We calculated formation energy, density and mean nearest-neighbour distance for 12 crystals that contain iron. The method was SevenNet-0 and the program was SevenNet 0.13.0. The results are collected in the table below. The mean atomic mass is not a calculated result. It follows directly from the formula of each crystal. It is worth remembering that some of these crystals exist only on paper. Calculations of this kind cannot show whether all of them can be made.

```
crystal	mean atomic mass (u)	formation energy (eV/atom)	density (g/cm³)	mean nearest-neighbour distance (Å)
FeCoPdIr (Pmmm)	103.4	0.04	13.10	2.614
FeCoPd2 (Pmmm)	81.9	0.03	10.00	2.657
Fe2Ni3Pt3 (P4mm)	109.1	-0.03	13.97	2.501
MnFeNi6 (Cmmm)	57.9	-0.04	8.62	2.489
FeNi2 (Cmmm)	57.7	-0.04	8.65	2.489
Fe2Mo (P6_3/mmc)	69.2	-0.12	9.47	2.442
ScFe6Sn6 (P6/mmm)	84.0	-0.16	8.12	2.732
FeAs4 (C2/c)	71.1	-0.17	6.44	2.309
ScFe2 (cubic Laves)	52.2	-0.36	6.17	2.602
MnFe2NiB4 (Pm)	33.6	-0.38	6.92	1.955
Fe3NiB4 (Pmn2_1)	33.7	-0.38	7.04	1.944
La2FeMoSi2 (P-4m2)	81.0	-0.58	6.24	2.656
```

Most crystals with a higher density also have a higher formation energy. This is a tendency, not a strict rule. Fe3NiB4 and FeAs4 go against this tendency. Fe3NiB4 has the higher density of the two (7.04 g/cm³ and 6.44 g/cm³), but its formation energy of −0.38 eV/atom is lower than that of FeAs4, which is −0.17 eV/atom. FeCoPdIr has the highest formation energy in the table, 0.04 eV/atom. At the other end, La2FeMoSi2 has the lowest formation energy, −0.58 eV/atom.